We calculated the density of states near the Fermi level and Fermi velocity of 9 crystals of two elements with LDA. The calculations were run in Elk. The results are in the table. The relaxation of the structures was done beforehand, with PBEsol. The mean atomic mass is not a calculated result. It follows from the formula.

| crystal | structure | DOS within 0.2 eV of the Fermi level (states/eV per atom) | mean Fermi velocity (×10⁵ m/s) | mean atomic mass (u) |
|---|---|---|---|---|
| ZnPt3 | Cu3Au type | 0.849 | 4.5 | 162.7 |
| PtRu2 | CdI2 type | 1.024 | 5.2 | 132.4 |
| TaMo2 | I4/mmm | 0.427 | 8.1 | 124.3 |
| ZrAg | P4/nmm | 0.562 | 5.0 | 99.5 |
| Cu3Ir | I4/mmm | 0.803 | 2.4 | 95.7 |
| GaAs | rock salt | 0.552 | 9.7 | 72.3 |
| MgCd | CsCl type | 0.344 | 12.6 | 68.4 |
| AlRu | CsCl type | 0.778 | 5.7 | 64.0 |
| Cr3Ge | Cu3Au type | 1.446 | 2.3 | 57.2 |

The highest density of states near the Fermi level belongs to Cr3Ge, with 1.446 states/eV per atom. The lowest density of states near the Fermi level belongs to MgCd, with 0.344 states/eV per atom. The Fermi velocity and the density of states near the Fermi level tend to move in opposite directions. A crystal with a higher Fermi velocity usually has a lower density of states near the Fermi level. An exception is PtRu2. Its Fermi velocity is higher than that of Cu3Ir, at 5.2 ×10⁵ m/s against 2.4 ×10⁵ m/s. Its density of states near the Fermi level is higher, though, at 1.024 states/eV per atom against 0.803 states/eV per atom.